# The band gaps of crystals that contain aluminium

Using the unnamed code at the HSE06+D3(BJ)-ATM level, we have calculated the band gaps of 9 crystals that contain aluminium, and the table below sets them side by side. The crystal structures used here had been relaxed beforehand with r2SCAN. The mean atomic mass listed in the table follows from the formula of each crystal and does not depend on the calculations. Whether all of these crystals can be made is not something calculations of this kind reveal, and some exist only on paper.

| crystal | mean atomic mass (u) | band gap (eV) |
|---|---|---|
| GaAl3N4 (Pm) | 25.84 | 4.93 |
| NaMgAlO3 (C2/c) | 20.38 | 4.26 |
| Al5GaAs6 (Pmm2) | 54.51 | 2.08 |
| Al10GaInAs12 (Amm2) | 56.39 | 2.02 |
| Al5InAs6 (Pmm2) | 58.27 | 1.91 |
| Y2Sc3Al2InN8 (Pmm2) | 37.09 | 1.74 |
| AlGaIn2AsP3 (Cm) | 61.77 | 1.66 |
| Ga3AlAs4 (P-43m) | 66.98 | 1.64 |
| AlGaIn2Sb3As (Cm) | 95.82 | 0.67 |

The band gap ranges from 0.67 eV for AlGaIn2Sb3As up to 4.93 eV for GaAl3N4. We can see a general tendency here: where the mean atomic mass is higher, the band gap is mostly smaller.

Al10GaInAs12 is one case that doesn't fit. Its mean atomic mass of 56.39 u is higher than the 37.09 u of Y2Sc3Al2InN8. Its band gap of 2.02 eV is larger than the 1.74 eV of Y2Sc3Al2InN8. For the 6 crystals that contain arsenic, the mean band gap is 1.66 eV, and for all the others it is 3.64 eV.